The following 8 crystals of space group P4/mmm that contain rhodium are shown with density of states near the Fermi level, elastic constant C44 and Fermi velocity. The calculations used PBEsol and were run in Quantum ESPRESSO 7.5.

| crystal | DOS within 0.2 eV of the Fermi level (states/eV per atom) | C44 (GPa) | mean Fermi velocity (×10⁵ m/s) |
|---|---|---|---|
| NbRh | 0.81 | 118.3 | 6.151 |
| AlCuRh2 | 1.02 | 135.1 | 2.676 |
| VRh | 1.07 | 136.4 | 4.452 |
| NbNi2Rh | 0.50 | 149.6 | 2.377 |
| NbCo2Rh | 0.83 | 191.5 | 3.203 |
| TaCo2Rh | 0.81 | 198.3 | 3.143 |
| TaRh2Ir | 0.45 | 229.4 | 5.694 |
| NbRhIr2 | 0.42 | 246.1 | 6.117 |

Crystals with a higher density of states near the Fermi level mostly have a lower elastic constant C44. Not every pair fits. For VRh the density of states near the Fermi level is 1.07 states/eV per atom, for NbRh it is 0.81 states/eV per atom, so VRh has the higher density of states near the Fermi level. Its elastic constant C44, 136.4 GPa, is still higher than that of NbRh, 118.3 GPa. The elastic constant C44 ranges from 118.3 GPa for NbRh to 246.1 GPa for NbRhIr2.